**A table of ionisation energy and band gap for films that contain mercury**

In this section we turn to 17 films that contain mercury, whose ionisation energy and band gap were calculated with HSE06 using VASP and are set out in the table below. The geometries on which these values rest were obtained earlier by relaxation with PBEsol.

| crystal | crystal structure | film | ionisation energy (eV) | band gap (eV) |
|---|---|---|---|---|
| ZnHgS2(11-20) | – | 8 Å, S at the surface | 6.48 | 2.428 |
| Zn3Hg2SeS4(010) | Imm2 | 5.9 Å | 5.86 | 2.026 |
| HgSe(110) | zinc blende | 13.1 Å | 5.71 | 0.897 |
| ScGaHgO4(11-20) | R3m | 8.3 Å | 7.04 | 2.882 |
| HgS(110) | zinc blende | 14.6 Å | 6.02 | 1.136 |
| CdHg2Se3(11-20) | P3m1 | 4.3 Å | 5.93 | 2.160 |
| Hg2TeSe(110) | – | 9 Å, Te at the surface | 5.23 | 1.172 |
| CdHgSeS(11-20) | – | 8 Å, Se at the surface | 6.32 | 2.225 |
| Hg2SeS(11-20) | P3m1 | 8.5 Å | 6.07 | 1.671 |
| Zn2Hg2TeS3(11-20) | – | 8 Å, Te at the surface | 5.99 | 2.390 |
| Zn3CdHgS5(11-20) | R3m | 3.9 Å | 6.61 | 3.176 |
| Ga2HgSe2(010) | – | 9 Å, Se at the surface | 5.25 | 1.398 |
| MgHg2Te2S(100) | Imm2 | 4.5 Å | 5.72 | 1.842 |
| Hg2TeS(11-20) | P3m1 | 8.8 Å | 5.76 | 1.531 |
| HgCdSe2(11-20) | P3m1 | 8.7 Å | 6.17 | 1.934 |
| Zn3Hg3Se4S2(100) | – | 11 Å, S at the surface | 6.23 | 1.861 |
| Zn2Hg2SeS3(11-20) | – | 8 Å, Se at the surface | 6.33 | 2.375 |

The highest ionisation energy in the table belongs to ScGaHgO4(11-20) and the lowest to Hg2TeSe(110), the two values being 7.04 eV and 5.23 eV. Comparing the band gap with the ionisation energy, one finds that the two mostly rise together, a larger band gap going with a higher ionisation energy in most of the table. Compare MgHg2Te2S(100) and HgS(110). Although the band gap of MgHg2Te2S(100) is larger (1.842 eV against 1.136 eV), its ionisation energy (5.72 eV) is lower than the 6.02 eV of HgS(110).